For 14 crystals of space group Amm2, we calculated the minimum direct gaps with r2SCAN, using VASP 6.6.1, and collect the results here. Structural relaxation was done separately, with PBEsol. Unlike the other columns, the mean atomic mass follows directly from the formula.

\begin{tabular}{lrr}
\hline
crystal & mean atomic mass (u) & minimum direct gap (eV) \\
\hline
Si7Ge & 34 & 0.854 \\
KNbO3 & 36 & 3.232 \\
MgZn2CdO4 & 41 & 1.143 \\
Ba2SrTi3O9 & 43 & 2.832 \\
NaLaZr2O6 & 44 & 4.235 \\
Sr2ScTaO6 & 50 & 1.895 \\
KNaTa2O6 & 52 & 2.836 \\
RbKTa2O6 & 58 & 2.588 \\
Al3InAs4 & 62 & 1.636 \\
BaZr2PbO6 & 62 & 4.357 \\
Al2Ga2SbAs3 & 67 & 0.708 \\
TaSn2BiO6 & 72 & 2.545 \\
ScTaPb2O6 & 74 & 3.243 \\
HfTiPb2O6 & 74 & 2.654 \\
\hline
\end{tabular}

For these crystals, knowing the mean atomic mass says little about the minimum direct gap.